Listed below are the elastic constant C33 and density of 6 crystals of space group P3m1. All values were calculated with MACE-MPA-0 using MACE.

| crystal | C33 (GPa) | density (g/cm³) |
|---|---|---|
| HfVC | 296.52 | 9.908 |
| LaSc3O6 | 167.93 | 4.867 |
| In2SbP | 95.79 | 5.096 |
| Al2Ni2Cu | 261.71 | 5.750 |
| AlIn5Pd3 | 104.57 | 7.788 |
| CaZnCdS3 | 85.06 | 3.352 |

A density of 9.908 g/cm³ is calculated for HfVC, the highest value in the table. The lowest, 3.352 g/cm³, belongs to CaZnCdS3. The density mostly increases along with the elastic constant C33. LaSc3O6 does not follow this tendency. Compared with In2SbP, it has the higher elastic constant C33 (167.93 GPa against 95.79 GPa), but the lower density (4.867 g/cm³ against 5.096 g/cm³).